Table of ionisation energy and minimum direct gap for films with (11-20) faces that contain arsenic

Calculations with PBE in SIESTA 5.4.2 gave the ionisation energy and minimum direct gap of 8 films with (11-20) faces that contain arsenic, which are collected in the table below. Before these calculations, the structures had been relaxed using PBEsol.

| crystal | crystal structure | film | ionisation energy (eV) | minimum direct gap (eV) |
|---|---|---|---|---|
| Li2AlCuAs2(11-20) | R3m | 8.3 Å | 3.778 | 1.00 |
| AlGaSbAs(11-20) | – | 8 Å, Sb at the surface | 4.401 | 0.98 |
| GaInAs2(11-20) | R3m | 6.2 Å | 4.889 | 0.70 |
| AlIn2Sb2As(11-20) | P3m1 | 4.4 Å | 4.926 | 1.53 |
| AlGaInAs3(11-20) | P3m1 | 6.2 Å | 5.027 | 0.61 |
| GaAlAs2(11-20) | R3m | 16.0 Å | 5.037 | 1.28 |
| AlInAs2(11-20) | R3m | 6.2 Å | 5.043 | 0.53 |
| In3As2P(11-20) | P3m1 | 4.3 Å | 5.123 | 1.92 |

Within this table, the ionisation energy showed no consistent dependence on the minimum direct gap. No crystal in the table exceeded In3As2P(11-20) in minimum direct gap (1.92 eV), and none fell below AlInAs2(11-20) (0.53 eV).